Point defects in crystals that contain oxygen compared by substitution energy and distance to the site's neighbours

Below you will find 14 point defects in crystals that contain oxygen, each with its substitution energy and distance to the site's neighbours. These numbers were calculated, not measured: the method is PBEsol, and the program is VASP 6.6.1.

| crystal | crystal structure | defect | substitution energy (eV) | mean distance to neighbours (Å) |
|---|---|---|---|---|
| SiO2 | I-42d | N-doped, cell of 24 atoms | 5.336 | 1.701 |
| WMoO6 | P4mm | H-doped, cell of 32 atoms | 2.787 | 1.738 |
| YNbO4 | P2/c | Ti-doped, cell of 24 atoms | 1.775 | 1.880 |
| MgZn5O6 | P3m1 | N-doped, cell of 36 atoms | 4.402 | 1.929 |
| MgNb2O6 | P-42_1m | W-doped, cell of 36 atoms | 2.732 | 1.949 |
| AlGaIn2O6 | R3 | Sn-doped, cell of 40 atoms | 1.691 | 2.088 |
| MgCr2O4 | I4_1/amd | Pt-doped, cell of 28 atoms | 5.319 | 2.114 |
| GeSn3O8 | Pmmm | F-doped, cell of 24 atoms | 0.380 | 2.179 |
| Mg3Zn5O8 | P3m1 | Ag-doped, cell of 48 atoms | 3.843 | 2.213 |
| ScAl2GaO6 | R3 | Sn-doped, cell of 40 atoms | 5.754 | 2.221 |
| AlGaO3 | R32 | Cl-doped, cell of 40 atoms | 6.908 | 2.264 |
| YAlO3 | Imma | Cd-doped, cell of 40 atoms | 8.185 | 2.337 |
| MnO | R-3m | Ag-doped, −3.6% biaxial strain in the (0001) plane, cell of 28 atoms | 1.455 | 2.418 |
| LaTa3O9 | C2/m | Cl-doped, cell of 26 atoms | 3.235 | 2.428 |

The substitution energy runs from 0.380 eV for F-doped GeSn3O8 up to 8.185 eV for Cd-doped YAlO3. Knowing the distance to the site's neighbours of a crystal here does not tell you much about its substitution energy. We can split the table into two groups: 4 crystals that contain aluminium, with a mean substitution energy of 5.635 eV, and the rest, with a mean of 3.126 eV.

All defects here are neutral, and their energies are for atoms exchanged with the pure elements.